A table of volume per atom and density for crystals of four elements

Calculations with PBEsol, carried out in GPAW 26.7.0, give the volume per atom and density of the 12 crystals of four elements listed below.

| crystal | volume per atom (Å³) | density (g/cm³) |
|---|---|---|
| Cs2LiInI6 (P4/mmm) | 41.019 | 4.7 |
| In3BiAsP (Imm2) | 29.948 | 6.1 |
| AlInSbAs (Pm) | 28.388 | 4.9 |
| LiScTeSe (R3m) | 28.255 | 3.8 |
| MgZnTeSe (P3m1) | 27.191 | 4.5 |
| AlGa3In2As6 (C222) | 24.592 | 5.2 |
| Au5PS4Cl2 (Cm) | 22.073 | 7.6 |
| Na4NiPdAs4 (C2/m) | 21.236 | 4.4 |
| TaNb2MoAs8 (Pm) | 17.434 | 8.4 |
| HfTaNb2Si8 (Imm2) | 15.060 | 7.1 |
| MnFeNiPt (P4mm) | 12.630 | 12.0 |
| Co2Ni2Pt3Ru (P4mm) | 12.607 | 15.2 |

Where the volume per atom is larger, the density is mostly lower. An exception to the tendency is found in In3BiAsP and Na4NiPdAs4, where the volume per atom is larger for In3BiAsP (29.948 Å³ versus 21.236 Å³) while the density of In3BiAsP is higher (6.1 g/cm³ versus 4.4 g/cm³). Although In3BiAsP has the larger volume per atom, it is the denser of the two. The reason is that its atoms are heavier on average, with a mean atomic mass of 110 u against 56 u for Na4NiPdAs4, and density is mean atomic mass divided by volume per atom. The 4 crystals that contain indium have a mean volume per atom of 30.987 Å³, the others one of 19.561 Å³.